**Calculated values: band gaps of crystals that contain lutetium**

The following 6 crystals that contain lutetium are shown with band gaps. The calculations used BLYP and were run in Quantum ESPRESSO 7.5. The structures were not relaxed with the method used here. They were relaxed with PBE first. The mean atomic mass needs no calculation. The formula alone fixes it.

| crystal | band gap (eV) | mean atomic mass (u) |
|---|---|---|
| LuAlO3 (R3c) | 5.4 | 49.99 |
| LuYGaN3 (Imm2) | 1.3 | 62.60 |
| LuYO3 (P3m1) | 4.5 | 62.37 |
| LuAlGaN3 (Imm2) | 1.8 | 52.28 |
| Lu2SiGeO7 (Pm) | 4.1 | 51.15 |
| LuYSi2O7 (C2/m) | 5.0 | 39.28 |

The band gap ranges from 1.3 eV for LuYGaN3 to 5.4 eV for LuAlO3. A larger band gap goes with a lower mean atomic mass in most cases here. LuAlO3 and LuYSi2O7 go against this. The band gap of LuAlO3 is larger, 5.4 eV against 5.0 eV. Yet its mean atomic mass is higher, 49.99 u against 39.28 u.